The following 9 crystals of space group I4/mmm that contain iron were calculated with PET-OMat-S, using UPET 0.3.1. For each crystal the table shows the formation energy and elastic constant C13.

```
crystal,formation energy (eV/atom),C13 (GPa)
NaFe2Sb2,-0.011,16
ThAl8Fe4,-0.408,42
ThFe2,0.330,54
Al3Fe4,-0.227,105
Ga2Fe9Ge,-0.088,109
FePd4Pt3,-0.093,137
FeCo4Ni4,-0.019,151
Fe4Pt,-0.061,156
Fe4Pd,0.019,162
```

In this table there is no clear relation between the formation energy and the elastic constant C13. Fe4Pd has the highest elastic constant C13 in the table (162 GPa), and NaFe2Sb2 the lowest (16 GPa).